# Computed maximum atomic spin moment and volume per atom for a set of crystals that contain gadolinium

The maximum atomic spin moment and volume per atom given below for 9 crystals that contain gadolinium were obtained from PBE+U calculations performed with VASP. The mean atomic mass is fixed by the chemical formula and is therefore not a result of the calculations.

```
crystal,structure,mean atomic mass (u),max. spin moment of an atom (μB),volume per atom (Å³)
Gd2B4O9,P-1,33.4,6.84,9.7
GdCoSb,Pnma,112.6,6.96,20.7
Gd3TiSb5,P6_3/mcm,125.4,6.93,26.0
GdZnPt,Pnma,139.2,6.91,20.3
Gd12In3Fe2,I4/mmm,137.8,7.08,28.6
Sr2GdBiO6,P2_1/c,63.7,6.83,15.7
GdCrB3C,Pbam,42.3,6.86,9.6
Gd2Pd2Pb,P4/mbm,146.9,6.95,23.5
GdAlPt,Pnma,126.4,6.93,20.3
```

The volume per atom and the maximum atomic spin moment are positively correlated in this set, in that a larger volume per atom usually goes together with a larger maximum atomic spin moment. The trend does not hold for Gd3TiSb5 and GdCoSb. The volume per atom is larger for Gd3TiSb5 (26.0 Å³) than for GdCoSb (20.7 Å³), but the maximum atomic spin moment of Gd3TiSb5, 6.93 μB, is smaller than the 6.96 μB of GdCoSb. The maximum atomic spin moment ranges from 6.83 μB for Sr2GdBiO6 to 7.08 μB for Gd12In3Fe2.